Calculations with SevenNet-0 in SevenNet give the maximum zone-centre phonon frequency without LO shift, minimum optical phonon frequency and formation energy for the 10 crystals of space group I4/mmm in the table below. The mean atomic mass is fixed by the composition, so it is given here without any calculation.

```json
[
  {"crystal": "K2ZnH4", "max. phonon at Γ, no LO shift (cm⁻¹)": 1170.4, "mean atomic mass (u)": 21.1, "min. optical phonon at Γ (cm⁻¹)": 87.93, "formation energy (eV/atom)": -0.17},
  {"crystal": "Lu2MgO4", "max. phonon at Γ, no LO shift (cm⁻¹)": 870.4, "mean atomic mass (u)": 62.6, "min. optical phonon at Γ (cm⁻¹)": -174.11, "formation energy (eV/atom)": -3.09},
  {"crystal": "Hf2TiC3", "max. phonon at Γ, no LO shift (cm⁻¹)": 667.7, "mean atomic mass (u)": 73.5, "min. optical phonon at Γ (cm⁻¹)": 112.01, "formation energy (eV/atom)": -0.92},
  {"crystal": "CaSc2CO2", "max. phonon at Γ, no LO shift (cm⁻¹)": 639.8, "mean atomic mass (u)": 29.0, "min. optical phonon at Γ (cm⁻¹)": 138.44, "formation energy (eV/atom)": -2.07},
  {"crystal": "Sc2SeO2", "max. phonon at Γ, no LO shift (cm⁻¹)": 534.6, "mean atomic mass (u)": 40.2, "min. optical phonon at Γ (cm⁻¹)": -45.36, "formation energy (eV/atom)": -2.92},
  {"crystal": "SrPb2F6", "max. phonon at Γ, no LO shift (cm⁻¹)": 387.7, "mean atomic mass (u)": 68.4, "min. optical phonon at Γ (cm⁻¹)": -99.46, "formation energy (eV/atom)": -2.73},
  {"crystal": "HgPb2F6", "max. phonon at Γ, no LO shift (cm⁻¹)": 384.1, "mean atomic mass (u)": 81.0, "min. optical phonon at Γ (cm⁻¹)": -100.87, "formation energy (eV/atom)": -1.94},
  {"crystal": "LaRu2Si2", "max. phonon at Γ, no LO shift (cm⁻¹)": 328.5, "mean atomic mass (u)": 79.4, "min. optical phonon at Γ (cm⁻¹)": 76.32, "formation energy (eV/atom)": -0.90},
  {"crystal": "Mg4CuS5", "max. phonon at Γ, no LO shift (cm⁻¹)": 297.4, "mean atomic mass (u)": 32.1, "min. optical phonon at Γ (cm⁻¹)": -47.81, "formation energy (eV/atom)": -1.11},
  {"crystal": "CoNi8", "max. phonon at Γ, no LO shift (cm⁻¹)": 284.2, "mean atomic mass (u)": 58.7, "min. optical phonon at Γ (cm⁻¹)": 174.11, "formation energy (eV/atom)": 0.02}
]
```

Of all the crystals in the table, CoNi8 has the highest formation energy, 0.02 eV/atom, and Lu2MgO4 the lowest, -3.09 eV/atom. In most of the table, the minimum optical phonon frequency grows with the formation energy, so that a higher formation energy tends to come with a higher minimum optical phonon frequency. One exception: HgPb2F6 has a higher formation energy than Sc2SeO2 (-1.94 eV/atom against -2.92 eV/atom), while its minimum optical phonon frequency is lower (-100.87 cm⁻¹ against -45.36 cm⁻¹). The mean formation energy is -2.69 eV/atom for the 3 crystals that contain oxygen and -1.11 eV/atom for all the others. When you read the phonon frequencies below, look first for negative numbers. By convention these denote imaginary frequencies, which show that the structure in this form is not stable.